### On the formation energy, minimum optical phonon frequency and volume per atom of crystals of three elements

The following table gives calculated values of the formation energy, minimum optical phonon frequency and volume per atom for 11 crystals of three elements. All calculations were carried out with SevenNet-l3i5+D3(BJ) in SevenNet 0.13.0.

```
crystal  structure  formation energy (eV/atom)  min. optical phonon at Γ (cm⁻¹)  volume per atom (Å³)
ZrSiC2      P6_3mc                        0.08                               45                 13.50
TiC3O8          C2                       -1.37                              129                  9.11
HfTiF8          P2                       -3.53                               52                 14.60
As2Te2S        R3m                       -0.05                              -76                 23.58
ZrSn3S8       C2/m                       -0.80                               43                 22.23
GaInO3         R-3                       -1.76                              131                 11.41
SiSnS4       P-4m2                       -0.50                               24                 23.09
Sn3CO8         R3m                       -0.95                             -209                 23.03
Sb2Te2O       C2/m                       -0.48                              -27                 26.45
YAlN2         C2/m                       -1.42                              -46                 11.72
ScInN2      P4/mmm                       -0.94                              150                 12.00
```

- Among the crystals of the table, ScInN2 had the highest minimum optical phonon frequency, at 150 cm⁻¹, and Sn3CO8 the lowest, at -209 cm⁻¹.
- Crystals with a larger volume per atom tended to have a lower minimum optical phonon frequency.
- This did not hold for HfTiF8 and YAlN2. The volume per atom of HfTiF8 was larger (14.60 Å³ against 11.72 Å³), while its minimum optical phonon frequency was higher (52 cm⁻¹ against -46 cm⁻¹).
- A similar volume per atom did not mean a similar minimum optical phonon frequency. The crystals SiSnS4 and Sn3CO8 had a volume per atom of 23.09 Å³ and 23.03 Å³, but a minimum optical phonon frequency of 24 cm⁻¹ and -209 cm⁻¹.
- Averaged over the 3 crystals that contain tin, the minimum optical phonon frequency came to -47 cm⁻¹, against 45 cm⁻¹ for the remaining crystals.

The phonon frequencies were listed with imaginary modes given as negative numbers. Any such mode meant that the structure, as built, was not stable.